# Computed density and mean nearest-neighbour distance for a set of crystals of space group R-3m

The following table lists 15 crystals of space group R-3m together with their density and mean nearest-neighbour distance, values that were obtained from PBEsol calculations carried out in the unnamed plane-wave code. It should be kept in mind that the mean atomic mass is determined by the formula and is not an outcome of the calculations.

```
crystal,mean atomic mass (u),density (g/cm³),mean nearest-neighbour distance (Å)
GeBi2Te2Se2,129.10,7.8,2.92
TiTa,114.41,10.9,2.91
Sc4Zn2CuIr,70.79,6.9,2.79
ZnHgSe2,105.98,8.6,2.69
Lu2Zn17,76.92,8.6,2.57
As,74.92,6.0,2.53
Al2Co3Cu3,52.68,7.7,2.41
ZnSnO2,54.02,7.2,2.28
TiBe3,18.73,3.1,2.25
ZrTiC2,40.78,6.0,2.22
NaRhO2,39.47,6.1,2.14
Ti7CN6,30.79,5.5,2.10
NbCrN2,43.23,7.6,2.08
Li4NbZn3O8,27.80,4.9,2.03
VB2,24.19,4.9,1.87
```

- There is a general tendency for the mean atomic mass to increase along with the mean nearest-neighbour distance: a larger mean nearest-neighbour distance usually goes together with a higher mean atomic mass.
- An exception can be seen in TiBe3 compared with NbCrN2, since TiBe3 has a larger mean nearest-neighbour distance (2.25 Å as opposed to 2.08 Å) but a lower mean atomic mass (18.73 u as opposed to 43.23 u).
- The comparison of Sc4Zn2CuIr with Lu2Zn17 gives a further exception. Here the larger mean nearest-neighbour distance belongs to Sc4Zn2CuIr (2.79 Å, against 2.57 Å for Lu2Zn17), while the mean atomic mass of Sc4Zn2CuIr, at 70.79 u, is lower than the 76.92 u found for Lu2Zn17.